A table of band gaps for crystals that contain aluminium

For 12 crystals that contain aluminium, the band gaps were calculated with PW91 using ABINIT, and the results are given below. The crystal structures had been relaxed with PBEsol before these calculations. The column for mean atomic mass follows from the formula of each crystal and does not depend on the calculations.

| crystal | band gap (eV) | mean atomic mass (u) |
|---|---|---|
| KNa2AlF6 (Fm-3m) | 5.446 | 23 |
| Al3InO6 (R3) | 3.752 | 29 |
| RbAlH8N4 (P4/n) | 3.385 | 13 |
| ScAl2N3 (P3m1) | 2.970 | 23 |
| AlGaIn2O6 (P-6m2) | 1.888 | 42 |
| Al2Ga3InN6 (Cm) | 1.830 | 38 |
| AlInAs2 (R3m) | 0.559 | 73 |
| Al2GaSb3 (P3m1) | 0.492 | 81 |
| YScAlN3 (Amm2) | 0.410 | 34 |
| SrAl2 (cubic Laves) | 0.000 | 47 |
| AlSbP2 (Cm) | 0.000 | 53 |
| LaAl2 (cubic Laves) | 0.000 | 64 |

As a tendency, the mean atomic mass decreases as the band gap increases, so crystals with a larger band gap mostly show a lower mean atomic mass. An exception is AlInAs2, whose band gap of 0.559 eV is larger than that of SrAl2 (0.000 eV), while its mean atomic mass, 73 u, is higher than that of SrAl2, 47 u. Likewise, Al2GaSb3 has a larger band gap than AlSbP2 (0.492 eV and 0.000 eV), while its mean atomic mass is higher, with 81 u compared with 53 u.